We calculated the minimum direct gap, mean nearest-neighbour distance and density of 8 crystals of space group R3m with r2SCAN+rVV10, using VASP 6.6.1, and collected the results in the table.

<table>
<tr><th>crystal</th><th>minimum direct gap (eV)</th><th>mean nearest-neighbour distance (Å)</th><th>density (g/cm³)</th></tr>
<tr><td>AlBN2</td><td>4.574</td><td>1.6419</td><td>3.3</td></tr>
<tr><td>SnSb2Te2Se2</td><td>0.185</td><td>2.9066</td><td>6.1</td></tr>
<tr><td>VGaC2</td><td>1.625</td><td>1.9033</td><td>5.0</td></tr>
<tr><td>WSe2</td><td>1.689</td><td>2.5295</td><td>9.1</td></tr>
<tr><td>BAsN2</td><td>1.581</td><td>1.7028</td><td>3.9</td></tr>
<tr><td>GaSbTeSe2</td><td>0.670</td><td>2.7580</td><td>6.0</td></tr>
<tr><td>GaSe</td><td>1.404</td><td>2.4461</td><td>5.0</td></tr>
<tr><td>BiSbS3</td><td>0.750</td><td>2.7367</td><td>5.6</td></tr>
</table>

The largest mean nearest-neighbour distance in the table belongs to SnSb2Te2Se2 (2.9066 Å), the smallest to AlBN2 (1.6419 Å). Compare the mean nearest-neighbour distance and density columns: a larger mean nearest-neighbour distance tends to go with a higher density. Not every pair follows this. For GaSbTeSe2 and WSe2 the mean nearest-neighbour distance is 2.7580 Å and 2.5295 Å, and the density is 6.0 g/cm³ and 9.1 g/cm³, so GaSbTeSe2 has the larger mean nearest-neighbour distance but the lower density.